## Table of effective hole mass and effective electron mass for crystals of space group Cmmm that contain chlorine

We ran PBEsol calculations in VASP 6.6.1 on 14 crystals of space group Cmmm that contain chlorine, and the table shows the resulting effective hole mass and effective electron mass.

| crystal | hole mass (mₑ) | electron mass (mₑ) |
|---|---|---|
| SrBrCl | 2.53 | 0.39 |
| CaBrCl | 1.97 | 0.64 |
| K6ICl5 | 1.44 | 0.41 |
| Cs5Br2Cl3 | 1.22 | 0.32 |
| PbBrCl | 0.99 | 0.31 |
| Li6ICl5 | 0.97 | 0.43 |
| Li6IBrCl4 | 0.78 | 0.42 |
| TlBiCl4 | 0.62 | 0.49 |
| SnBrCl | 0.62 | 0.28 |
| Ag6ICl5 | 0.48 | 0.23 |
| Cs2Pb2BrCl5 | 0.19 | 0.27 |
| Cs2SnPbBr3Cl3 | 0.09 | 0.14 |
| Cs2Sn2BrCl5 | 0.06 | 0.12 |
| Cs2Ge2BrCl5 | 0.06 | 0.11 |

There is a general tendency for the effective hole mass to be larger in crystals whose effective electron mass is larger, with some exceptions. The tendency does not hold for TlBiCl4 and Cs5Br2Cl3. Although the effective electron mass of TlBiCl4 is larger (0.49 mₑ against 0.32 mₑ), its effective hole mass is smaller than that of Cs5Br2Cl3 (0.62 mₑ against 1.22 mₑ). The largest effective electron mass in the table belongs to CaBrCl (0.64 mₑ), and the smallest to Cs2Ge2BrCl5 (0.11 mₑ). Calculations of this kind do not tell us whether all of these crystals can actually be made, and some of them exist only on paper.